Bulk modulus, volume per atom, shear modulus and formation energy of crystals of space group P-3m1

The bulk modulus, volume per atom, shear modulus and formation energy shown below were not measured but calculated, with SevenNet-l3i5 in SevenNet 0.13.0, for 7 crystals of space group P-3m1.

<table>
<tr><th>crystal</th><th>bulk modulus (GPa)</th><th>volume per atom (Å³)</th><th>shear modulus (GPa)</th><th>formation energy (eV/atom)</th></tr>
<tr><td>Pb3Te2S</td><td>41.3</td><td>32.5</td><td>20.9</td><td>-0.45</td></tr>
<tr><td>Cs4PtIrF12</td><td>15.5</td><td>20.1</td><td>5.4</td><td>-2.23</td></tr>
<tr><td>Ag8O3F</td><td>103.4</td><td>15.0</td><td>26.8</td><td>-0.18</td></tr>
<tr><td>Hf3Nb3Al6C10</td><td>205.0</td><td>11.7</td><td>116.5</td><td>-0.50</td></tr>
<tr><td>Hf3Ta3Al6C10</td><td>211.6</td><td>11.6</td><td>113.8</td><td>-0.51</td></tr>
<tr><td>Hf3V3Al6C10</td><td>198.6</td><td>11.0</td><td>122.2</td><td>-0.44</td></tr>
<tr><td>TaAlN2</td><td>284.3</td><td>9.8</td><td>169.5</td><td>-1.01</td></tr>
</table>

Of all the crystals listed, TaAlN2 has the highest shear modulus (169.5 GPa) and Cs4PtIrF12 the lowest (5.4 GPa). In most cases, the crystal with the higher shear modulus of a pair is also the one whose volume per atom is smaller, so one property tends to fall as the other rises. We should not expect the rule to hold for every pair. For Pb3Te2S and Cs4PtIrF12, the shear modulus values are 20.9 GPa and 5.4 GPa, so Pb3Te2S has the higher one, but the volume per atom values are 32.5 Å³ and 20.1 Å³, and the volume per atom of Pb3Te2S is larger. Going down a group of the periodic table, the shear modulus drops steadily in the series Hf3V3Al6C10 122.2 GPa, Hf3Nb3Al6C10 116.5 GPa, Hf3Ta3Al6C10 113.8 GPa.